Below you'll find the shear modulus, mean nearest-neighbour distance and formation energy of 9 crystals of space group P-6m2. Everything was calculated in SevenNet at the SevenNet-l3i5 level.

```
crystal      shear modulus (GPa)  mean nearest-neighbour distance (Å)  formation energy (eV/atom)
SrMg4Ti                       11                               2.9785                      0.1460
Cu6PtRh                       43                               2.5990                     -0.0612
CoCu7                         52                               2.5435                      0.0477
TaWMoP3                       97                               2.4667                     -0.7523
Fe2SbP                        33                               2.4179                     -0.1124
Al3Cu5                        25                               2.4109                     -0.1399
ZrCo6Si3Ge3                   80                               2.4022                     -0.4583
Ta4AlGeC2                     74                               2.3435                     -0.5474
ZrMoN2                        96                               2.2347                     -0.9689
```

Of all the crystals listed, TaWMoP3 comes out with the highest shear modulus, 97 GPa, while SrMg4Ti has the lowest, 11 GPa. Crystals with a higher shear modulus mostly have a lower formation energy. One exception is CoCu7 against Al3Cu5: CoCu7 has the higher shear modulus (52 GPa versus 25 GPa), but its formation energy is higher, 0.0477 eV/atom versus -0.1399 eV/atom.

Not all of these crystals are known to be makeable. Some exist only on paper, and calculations like these don't settle the question.